For 12 crystals that contain niobium, the birefringence and elastic constant C33 given here were calculated with PBE, using VASP 6.6.1.

```
crystal,structure,"birefringence, extraordinary less ordinary index",C33 (GPa)
Li2TaNbO6,R-3,0.11,276
LuNbSi2O8,I-4m2,0.09,447
ScNbSi2O8,I-4m2,0.07,447
LiNbTeO6,R3,0.06,245
Li2TaNbO6,P4/m,0.00,469
Na2TaNbO6,P4/mmm,-0.01,422
KNaTaNbO6,R3,-0.06,226
LiNbO3,R3c,-0.06,216
KNbO3,R3m,-0.12,194
Li2NbPO6,R3,-0.38,116
CaNbAsO6,P312,-0.41,113
Li2NbAsO6,R3,-0.42,112
```

The elastic constant C33 and the birefringence tend to increase together: where the elastic constant C33 is higher, the birefringence is mostly higher too. An exception is Li2TaNbO6 (P4/m) compared with Li2TaNbO6 (R-3): its elastic constant C33 is higher, 469 GPa against 276 GPa, yet its birefringence, 0.00, is lower than the 0.11 of Li2TaNbO6 (R-3). The elastic constant C33 ranges from 112 GPa for Li2NbAsO6 to 469 GPa for Li2TaNbO6 (P4/m). It should be kept in mind that calculations of this type say nothing about whether all of these crystals can be made. Some exist only on paper.